Data brief on crystals that contain arsenic: maximum zone-centre phonon frequency without LO shift, volume per atom and minimum optical phonon frequency

Below are the maximum zone-centre phonon frequency without LO shift, volume per atom and minimum optical phonon frequency of 12 crystals that contain arsenic, each calculated with r2SCAN using VASP.

```
crystal,"max. phonon at Γ, no LO shift (cm⁻¹)",volume per atom (Å³),min. optical phonon at Γ (cm⁻¹)
Al4GaAsP4 (R3m),477.55,20.89,60
Al3AsP2 (Imm2),437.69,21.24,120
AlInAsP (Pmn2_1),421.04,24.19,67
InAsS4 (I-4),411.45,26.33,77
Al3InAs4 (I-42m),374.34,24.10,84
Ga2InAsP2 (P3m1),360.14,22.92,51
AlInAs2 (R3m),353.47,25.55,59
Ga4Sb2AsP (P3m1),349.82,25.13,48
AlIn2As3 (Imm2),343.39,26.42,58
AlInSbAs (Pmm2),329.41,28.73,63
NbCd2SbAs4 (Pmm2),293.32,28.33,34
SrCaAsI (Pmm2),240.20,44.67,37
```

Where the volume per atom is larger, the maximum zone-centre phonon frequency without LO shift is usually lower. AlInAsP and Ga2InAsP2 do not fit the tendency. With 24.19 Å³ against 22.92 Å³, AlInAsP has the larger volume per atom, while its maximum zone-centre phonon frequency without LO shift of 421.04 cm⁻¹ is higher than the 360.14 cm⁻¹ of Ga2InAsP2. A second exception: InAsS4 has the larger volume per atom (26.33 Å³ against 25.13 Å³ for Ga4Sb2AsP), yet its maximum zone-centre phonon frequency without LO shift is higher (411.45 cm⁻¹ against 349.82 cm⁻¹). Mean volume per atom: 22.87 Å³ for the 5 crystals that contain phosphorus, 29.16 Å³ for all others. The largest volume per atom in the table belongs to SrCaAsI, at 44.67 Å³, and the smallest to Al4GaAsP4, at 20.89 Å³.